Below are the work function and net spin moment per atom of 6 films with (111) faces, all calculated with LDA using GPAW. Before these calculations, I relaxed the crystal structures with PBE.

```
crystal,crystal structure,film,work function (eV),net moment per atom (μB)
Co(111),fcc,12.2 Å,5.362,1.63
Fe3Ge(111),Cu3Au type,10.5 Å,4.978,1.64
FeW3(111),–,"7 Å, Fe at the surface",4.671,0.52
CoNi(111),–,"8 Å, Ni at the surface",5.315,1.17
CoPd(111),–,"8 Å, Pd at the surface",5.466,0.94
CoRh(111),–,"8 Å, Rh at the surface",5.567,1.06
```

In this set, Fe3Ge(111) has the largest net spin moment per atom and FeW3(111) the smallest net spin moment per atom, with values of 1.64 μB and 0.52 μB. In this table, the net spin moment per atom and the work function show no clear relation.